The table lists the Poisson's ratio, Young's modulus and Debye temperature of 10 crystals of two elements. We calculate all values with PBE+D3 in VASP.

\begin{tabular}{lrrrr}
\hline
crystal & structure & Poisson's ratio & Young's modulus (GPa) & elastic Debye temperature (K) \\
\hline
CdSe & wurtzite & 0.3788 & 36 & 168.5 \\
ZnSe & zinc blende & 0.3084 & 74 & 271.3 \\
Mg3P2 & P-3m1 & 0.2942 & 81 & 454.4 \\
InSb & zinc blende & 0.2904 & 51 & 191.9 \\
AlSb & zinc blende & 0.2645 & 75 & 284.8 \\
AlAs & zinc blende & 0.2611 & 101 & 384.6 \\
GaSb & zinc blende & 0.2483 & 74 & 250.5 \\
GaAs & wurtzite & 0.2394 & 102 & 326.9 \\
GaAs & zinc blende & 0.2359 & 103 & 327.8 \\
BAs & zinc blende & 0.1408 & 291 & 676.2 \\
\hline
\end{tabular}

The Debye temperature ranges from 168.5 K for CdSe to 676.2 K for BAs. The Young's modulus and the Debye temperature follow a common trend: where the Young's modulus is higher, the Debye temperature is usually higher too. Compared with Mg3P2, GaAs (wurtzite) has a higher Young's modulus (102 GPa against 81 GPa), yet a lower Debye temperature (326.9 K against 454.4 K), contrary to the trend.